Here we look at 12 point defects in crystals that contain oxygen. For each one, the maximum atomic orbital moment and maximum atomic spin moment were computed with PBEsol+SOC, using VASP, and the results are collected in the table. The geometry of each crystal comes from an earlier relaxation with HSE06, a separate method.

```
crystal    crystal structure                      defect  max. orbital moment of an atom (μB)  max. spin moment of an atom (μB)
BaLa2PdO5             P4/mbm  Fe-doped, cell of 36 atoms                                0.219                              1.92
Ni2SiO4               spinel  Pt-doped, cell of 28 atoms                                0.147                              1.55
Sr2SnO4                 Cmce   V-doped, cell of 28 atoms                                0.050                              0.92
HfO2                P4_2/nmc  Cr-doped, cell of 24 atoms                                0.038                              1.84
MgAl2O4                 Cmcm  Ni-doped, cell of 70 atoms                                0.034                              0.72
ZrSiO4              I4_1/amd   V-doped, cell of 48 atoms                                0.033                              0.99
LiTaO3                   R3c  Sc-doped, cell of 70 atoms                                0.003                              0.43
Si3Bi2O9              P6_3/m  Ti-doped, cell of 28 atoms                                0.003                              0.79
BaMoO4                I4_1/a  Ti-doped, cell of 24 atoms                                0.003                              0.56
ScVO4                 I4_1/a  In-doped, cell of 24 atoms                                0.001                              0.51
ZnGeO3                  Pnma   P-doped, cell of 40 atoms                                0.001                              0.27
SrTiO3                I4/mcm  Si-doped, cell of 40 atoms                                0.001                              0.45
```

Scanning the maximum atomic spin moment column, you will find the largest value for Fe-doped BaLa2PdO5, at 1.92 μB, and the smallest for P-doped ZnGeO3, at 0.27 μB. As a rough rule, crystals with a larger maximum atomic orbital moment also tend to have a larger maximum atomic spin moment. The trend breaks for Sc-doped LiTaO3 and In-doped ScVO4: Sc-doped LiTaO3 has a larger maximum atomic orbital moment (0.003 μB, against 0.001 μB for In-doped ScVO4), but the maximum atomic spin moment of Sc-doped LiTaO3 is smaller, at 0.43 μB against 0.51 μB.